**Calculated substitution energy, distance to the site's neighbours and change in volume per atom for silicon-doped crystals that contain nitrogen**

For 17 silicon-doped crystals that contain nitrogen, the table gives the substitution energy, distance to the site's neighbours and change in volume per atom. These values come from calculations with PBEsol, carried out in VASP.

```
crystal	crystal structure	defect	substitution energy (eV)	mean distance to neighbours (Å)	change in volume (%)
Sc2AlInN4	I4/mmm	Si-doped, cell of 32 atoms	6.90	2.4249	5.2
Sc5InN6	P-3m1	Si-doped, cell of 36 atoms	6.52	2.4816	3.5
TiW3C2N2	P3m1	Si-doped, cell of 32 atoms	3.50	2.3077	3.1
Sc3Te3N	P-62m	Si-doped, cell of 28 atoms	3.31	2.6730	1.7
Al3P2N	C222	Si-doped, cell of 24 atoms	3.18	2.4301	6.3
ZrTiCN	R3m	Si-doped, cell of 28 atoms	3.16	2.4297	3.9
Al2PN	P3m1	Si-doped, cell of 36 atoms	2.23	2.3495	0.0
AlB2N3	I-4m2	Si-doped, cell of 30 atoms	2.09	1.7509	-0.7
Al2Ga3N5	Cm	Si-doped, cell of 30 atoms	1.90	1.7846	-0.2
Ga4As2PN	I-4	Si-doped, cell of 32 atoms	1.65	2.3457	4.1
Al2GaInN4	P-42m	Si-doped, cell of 32 atoms	1.55	1.7919	0.1
Sc2AlN3	P-3m1	Si-doped, cell of 24 atoms	1.31	2.0165	-1.4
B3PN2	P3m1	Si-doped, cell of 24 atoms	1.14	1.9152	-0.4
Ga5InN6	R3	Si-doped, cell of 24 atoms	-0.30	1.7778	-0.5
In5BP2N4	P3m1	Si-doped, cell of 36 atoms	-0.94	1.7951	-2.1
ScInN2	P4/mmm	Si-doped, cell of 32 atoms	-1.14	2.0535	-1.9
ZnN2O6	Pa-3	Si-doped, cell of 36 atoms	-3.56	1.5685	4.2
```

There is a tendency here: where the distance to the site's neighbours is larger, the substitution energy is mostly higher as well. One exception is Si-doped ScInN2 compared with Si-doped AlB2N3. Although the distance to the site's neighbours of Si-doped ScInN2 is larger, at 2.0535 Å against 1.7509 Å, its substitution energy of −1.14 eV is lower than the 2.09 eV of Si-doped AlB2N3. The substitution energy spans from −3.56 eV for Si-doped ZnN2O6 up to 6.90 eV for Si-doped Sc2AlInN4.

The defects carry no charge, and the energies assume that atoms are exchanged with the pure elements.